# Calculated mean nearest-neighbour distance and minimum direct gap of films that contain selenium

For 8 films that contain selenium, the mean nearest-neighbour distance and minimum direct gap were calculated in the unnamed code with LDA. The results are tabulated here.

```
crystal          crystal structure                     film  mean nearest-neighbour distance (Å)  minimum direct gap (eV)
ZnCdSe2(11-20)                P3m1                    4.1 Å                                2.388                    2.335
Cd2HgSeS2(010)                  Cm                    4.1 Å                                2.444                    1.613
Sc2SeS2(100)                 I-4m2                    7.5 Å                                2.450                    0.425
ZnCdTeSe(11-20)                R3m                    8.4 Å                                2.494                    1.441
ZnHg2Te2Se(010)                  –  13 Å, Se at the surface                                2.567                    0.366
ZnCd2Te2Se(010)               Imm2                   10.9 Å                                2.591                    1.012
In4Se3(110)                   Pnnm                    9.3 Å                                2.698                    0.268
Te5Se(100)                      C2                    5.9 Å                                2.880                    0.742
```

A larger mean nearest-neighbour distance mostly goes with a smaller minimum direct gap in this table. ZnCd2Te2Se(010) has a larger mean nearest-neighbour distance than Sc2SeS2(100) (2.591 Å against 2.450 Å). Its minimum direct gap is nevertheless larger: 1.012 eV against 0.425 eV. The same holds for Te5Se(100) against ZnHg2Te2Se(010): mean nearest-neighbour distance 2.880 Å against 2.567 Å, hence larger for Te5Se(100), while the minimum direct gap of Te5Se(100) (0.742 eV) is larger than the 0.366 eV of ZnHg2Te2Se(010). The mean nearest-neighbour distance of Cd2HgSeS2(010) and of Sc2SeS2(100) is almost equal, 2.444 Å against 2.450 Å. The minimum direct gap is not: 1.613 eV against 0.425 eV.